Calculations with PBE+U in VASP gave the net spin moment per atom, volume per atom and formation energy of 9 crystals of space group Cmcm shown in the table. The column for mean atomic mass is computed from the formula alone.

| crystal | mean atomic mass (u) | net moment per atom (μB) | volume per atom (Å³) | formation energy (eV/atom) |
|---|---|---|---|---|
| CaLi2V2O7 | 22 | 0.0 | 10.4 | -2.571 |
| CrPO4 | 24 | 0.0 | 10.9 | -2.583 |
| La3NiPbO8 | 62 | 0.2 | 15.6 | -2.672 |
| KNaVF5 | 26 | 0.2 | 15.8 | -3.099 |
| NaMnPbO4 | 50 | 0.3 | 15.8 | -1.621 |
| K4MnAuO5 | 44 | 0.4 | 17.2 | -1.543 |
| VCoO3F2 | 28 | 0.6 | 13.0 | -2.107 |
| V2FeO5 | 30 | 0.8 | 11.8 | -2.248 |
| GdGaNi2Si2 | 67 | 1.2 | 15.4 | -0.574 |

Crystals with a larger net spin moment per atom tend to have a higher formation energy. La3NiPbO8 and CaLi2V2O7 do not follow this tendency. The net spin moment per atom of La3NiPbO8 is larger (0.2 μB vs. 0.0 μB), yet its formation energy is lower than that of CaLi2V2O7 (-2.672 eV/atom vs. -2.571 eV/atom).